# Calculated change in volume per atom, distance to the site's neighbours, maximum gap near the Fermi level and substitution energy for point defects in crystals that contain silicon

Table of change in volume per atom, distance to the site's neighbours, maximum gap near the Fermi level and substitution energy, calculated with r2SCAN+rVV10 in the unnamed plane-wave code, covering 10 point defects in crystals that contain silicon.

| crystal | crystal structure | defect | change in volume (%) | mean distance to neighbours (Å) | max. gap near the Fermi level (eV) | substitution energy (eV) |
|---|---|---|---|---|---|---|
| SiS2 | CdI2 type | Br-doped, cell of 54 atoms | 1.148 | 2.63 | 1.632 | 0.7 |
| ZrSiO4 | I4_1/amd | H-doped, cell of 36 atoms | 0.885 | 1.48 | 4.292 | 6.9 |
| Cu2SiS3 | Cc | V-doped, cell of 36 atoms | 0.702 | 2.26 | 0.778 | -0.8 |
| Si2Ge | P-3m1 | Ga-doped, −1.2% biaxial strain in the (0001) plane, cell of 54 atoms | 0.209 | 2.37 | 0.456 | 0.3 |
| SiC | P6_3mc | Fe-doped, cell of 32 atoms | 0.166 | 1.90 | 0.768 | 3.9 |
| In2Si2O7 | C2/m | Ag-doped, cell of 33 atoms | 0.023 | 2.19 | 2.255 | 5.9 |
| Si | Cmcm | Co-doped, cell of 60 atoms | -0.454 | 2.27 | 0.273 | 2.2 |
| CdSiP2 | I-42d | Ni-doped, cell of 32 atoms | -0.817 | 2.17 | 0.930 | 2.0 |
| Mg2SiO4 | P-3m1 | B-doped, cell of 42 atoms | -1.449 | 1.49 | 5.110 | 4.2 |
| CdAg2SiS4 | Pmn2_1 | Zn-doped, cell of 32 atoms | -1.794 | 2.35 | 1.578 | -0.2 |

The change in volume per atom does not follow the distance to the site's neighbours in any obvious way across these crystals.